## Calculated values of elastic constant C44, transverse speed of sound and volume per atom for crystals that contain vanadium

For 10 crystals that contain vanadium, we calculated the elastic constant C44, transverse speed of sound and volume per atom with SevenNet-0, using SevenNet. The results are given below.

```
crystal     structure  C44 (GPa)  transverse speed of sound (km/s)  volume per atom (Å³)
Ti2VCN2         P-3m1        106                             4.334                   9.6
HfVWC2            R3m         82                             2.628                  12.2
V6SnSb           Pm-3         48                             2.494                  15.2
HfTaVC2           R3m         62                             2.474                  12.8
Ba3V2CdO9       P-3m1         42                             2.738                  14.0
Cs2BaV4O12     P4/mmm         10                             1.996                  20.8
Zr2Ti2VN5        R-3m        121                             3.910                  10.6
K2NbVO6        P4/mmm         83                             4.852                  12.5
TaNbV2O10          P4         33                             2.986                  14.0
VCr2Sn        Heusler          1                             0.953                  14.1
```

The elastic constant C44 mostly decreases as the volume per atom increases. The trend does not hold for V6SnSb and TaNbV2O10. Although the volume per atom of V6SnSb is larger (15.2 Å³ compared with 14.0 Å³), its elastic constant C44 is higher, at 48 GPa against 33 GPa. Crystals that contain carbon, 3 in number, have a mean elastic constant C44 of 83 GPa, whereas the others have one of 48 GPa. Of the crystals in the table, Zr2Ti2VN5 has the highest elastic constant C44 (121 GPa) and VCr2Sn the lowest elastic constant C44 (1 GPa).